Listed below are the mean nearest-neighbour distance and maximum atomic spin moment of 8 films that contain cobalt, as calculated in SIESTA with optB88-vdW.

| crystal | crystal structure | film | mean nearest-neighbour distance (Å) | max. spin moment of an atom (μB) |
|---|---|---|---|---|
| CoNiCu(110) | Imm2 | 10.1 Å | 2.445 | 1.705 |
| TiCoCu(001) | – | 9 Å, Co at the surface | 2.388 | 0.622 |
| CoNi(10-10) | R-3m | 4.2 Å | 2.362 | 1.864 |
| Co3W2Si4(111) | – | 9 Å, W at the surface | 2.325 | 0.379 |
| Fe2Co3Si4(111) | – | 9 Å, Fe at the surface | 2.294 | 2.812 |
| Co10B3P2(101) | – | 8 Å, P at the surface | 2.102 | 1.111 |
| Co2B(101) | – | 8 Å, B at the surface | 2.087 | 1.167 |
| Co10B3C2(101) | – | 8 Å, C at the surface | 2.026 | 1.119 |

The maximum atomic spin moment does not appear to follow the mean nearest-neighbour distance in any consistent way across this set of crystals. Among these crystals, the maximum atomic spin moment is largest for Fe2Co3Si4(111) (2.812 μB) and smallest for Co3W2Si4(111) (0.379 μB).